Each of the 10 point defects in crystals that contain zirconium in the table was calculated with r2SCAN in the unnamed plane-wave code, and the rows give the resulting density of states near the Fermi level, substitution energy and distance to the site's neighbours.

```
crystal     crystal structure                      defect  DOS within 0.4 eV of the Fermi level (states/eV per atom)  substitution energy (eV)  mean distance to neighbours (Å)
ZrHf3Ti2N6               C2/m   V-doped, cell of 24 atoms                                                      0.338                      1.17                           2.2181
Zr5HfN6                   P-1  Sc-doped, cell of 24 atoms                                                      0.301                     −0.74                           2.2797
ZrTi2C3                 P-3m1   B-doped, cell of 24 atoms                                                      0.173                      1.37                           2.2934
Zr7HfN8                  C2/m  Nb-doped, cell of 32 atoms                                                      0.326                      1.53                           2.3084
ZrMoN2                  P-6m2   O-doped, cell of 36 atoms                                                      0.469                     −1.07                           2.3344
ZrN                 rock salt  Se-doped, cell of 54 atoms                                                      0.330                      4.35                           2.5486
ZrTiSi4                  Amm2  Mo-doped, cell of 30 atoms                                                      0.310                      1.50                           2.6760
ZrPt3Si4                   Pm  Ge-doped, cell of 32 atoms                                                      0.420                      0.15                           2.7606
ZrPd7As2               I4/mmm  Ta-doped, cell of 50 atoms                                                      0.440                      1.84                           2.7933
ZrTe                  WC type  Ti-doped, cell of 36 atoms                                                      0.245                      0.79                           2.8737
```

In these data the density of states near the Fermi level does not follow the distance to the site's neighbours in any evident way. A mean density of states near the Fermi level of 0.274 states/eV per atom is found for the 3 crystals that contain titanium, compared with 0.362 states/eV per atom for all others.

The defect energies are given for neutral defects, with atoms exchanged with the pure elements.